### Calculated Poisson's ratio, transverse speed of sound, elastic constant C13 and maximum zone-centre phonon frequency without LO shift for a set of crystals of space group P3m1

For each of 6 crystals of space group P3m1, we calculated the Poisson's ratio, transverse speed of sound, elastic constant C13 and maximum zone-centre phonon frequency without LO shift with MACE-MPA-0, using MACE.

```
crystal      Poisson's ratio  transverse speed of sound (km/s)  C13 (GPa)  max. phonon at Γ, no LO shift (cm⁻¹)
InNi2AgSb              0.309                             2.133      51.02                                   194
Mg2Cd2TeS3             0.356                             1.940      32.10                                   342
Ga8Sb3As3P2            0.281                             2.430      31.87                                   351
LiYSO                  0.348                             2.821      24.17                                   470
ZrHfCrN3               0.291                             3.451     152.60                                   473
TaNb2CN2               0.333                             3.557     201.58                                   530
```

InNi2AgSb and TaNb2CN2 mark the lower and upper limits of the maximum zone-centre phonon frequency without LO shift, with 194 cm⁻¹ and 530 cm⁻¹ respectively. There is a general trend for the maximum zone-centre phonon frequency without LO shift and the transverse speed of sound to rise together, although it does not hold for every crystal. The rule does not hold for every pair. Although Mg2Cd2TeS3 has the higher maximum zone-centre phonon frequency without LO shift (342 cm⁻¹, compared with 194 cm⁻¹ for InNi2AgSb), its transverse speed of sound of 1.940 km/s is lower than the 2.133 km/s of InNi2AgSb.